What follows is a table of 8 point defects in crystals that contain germanium together with their maximum gap near the Fermi level and substitution energy, each value calculated with rev-vdW-DF2 in Quantum ESPRESSO 7.5.

```
crystal,crystal structure,defect,max. gap near the Fermi level (eV),substitution energy (eV)
GeSb2S4,R3m,"Mg-doped, cell of 28 atoms",0.4,-2.55
Ge2As2Te5,P-3m1,"Br-doped, cell of 36 atoms",0.3,-0.45
GeSb2Te4,R3m,"Pb-doped, cell of 28 atoms",0.2,-0.41
GeBi2Te4,R-3m,"Ga-doped, cell of 28 atoms",0.5,-0.13
Ge2SnTe2Se,P3m1,"S-doped, cell of 24 atoms",0.3,-0.07
Ge2Sb2Te5,P-3m1,"Cu-doped, cell of 36 atoms",0.4,0.59
GeS,Pnma,"Te-doped, cell of 32 atoms",1.1,0.97
Sc2Ge2Te5,P-3m1,"Hg-doped, cell of 36 atoms",0.3,3.11
```

Sorting the table by maximum gap near the Fermi level does not bring the substitution energy into any recognisable order. Among all entries, Hg-doped Sc2Ge2Te5 shows the highest substitution energy and Mg-doped GeSb2S4 the lowest substitution energy, with values of 3.11 eV and -2.55 eV respectively. The defect energies are for neutral defects, where atoms are exchanged with the pure elements.